# Results for crystals of space group Fm-3m: bulk modulus, band gap and volume per atom

For 9 crystals of space group Fm-3m, bulk modulus, band gap and volume per atom were calculated with PBEsol in GPAW and are tabulated below.

| crystal | bulk modulus (GPa) | band gap (eV) | volume per atom (Å³) |
|---|---|---|---|
| Y6Tl2SiC | 66.2 | 0.0 | 26.11 |
| Rb2WCl6 | 15.8 | 0.0 | 26.27 |
| Cs3Ba | 3.2 | 0.0 | 90.92 |
| Li3In | 26.8 | 0.0 | 17.87 |
| Cs2PtI6 | 11.2 | 0.3 | 40.00 |
| Mg6SiTe2C | 57.2 | 0.7 | 20.98 |
| KYSn2O6 | 168.2 | 1.7 | 12.95 |
| Ba2YTaO6 | 152.1 | 3.4 | 14.94 |
| Cs2NaInF6 | 38.9 | 5.6 | 17.45 |

A larger volume per atom mostly goes with a smaller band gap. Compared with Li3In, Cs2PtI6 has a larger volume per atom (40.00 Å³, 17.87 Å³) and still a larger band gap (0.3 eV, 0.0 eV). Cs2NaInF6 is another exception: its volume per atom is larger than that of KYSn2O6 (17.45 Å³ against 12.95 Å³), yet its band gap is larger (5.6 eV against 1.7 eV).

With PBEsol, calculated band gaps are usually smaller than measured. Whether every one of these crystals can be made is not shown by such calculations. Some exist only on paper.